# Volume per atom, density and formation energy for a set of crystals of space group P4_2/mnm

For 6 crystals of space group P4_2/mnm, we calculated the volume per atom, density and formation energy with SevenNet-l3i5, using SevenNet 0.13.0, and collect the results in the following table. No calculation is needed for the mean atomic mass, which follows from the formula.

| crystal | mean atomic mass (u) | volume per atom (Å³) | density (g/cm³) | formation energy (eV/atom) |
|---|---|---|---|---|
| LuPd4P2 | 95 | 16.2 | 9.69 | -0.807 |
| Ga3Os | 100 | 18.4 | 9.03 | -0.262 |
| SiC | 20 | 11.0 | 3.03 | -0.222 |
| Na3AgO3 | 32 | 15.3 | 3.49 | -0.989 |
| Ta2CuO6 | 58 | 11.7 | 8.20 | -2.279 |
| Ta2CdO6 | 63 | 12.8 | 8.21 | -2.463 |

The volume per atom ranges from 11.0 Å³ for SiC to 18.4 Å³ for Ga3Os. Looking down the table, one sees that the volume per atom mostly follows the mean atomic mass: crystals with a higher mean atomic mass usually have a larger volume per atom. A comparison of Ta2CuO6 with Na3AgO3 runs against this tendency: Ta2CuO6 has a higher mean atomic mass (58 u against 32 u), and yet its volume per atom, 11.7 Å³, is smaller than the 15.3 Å³ of Na3AgO3.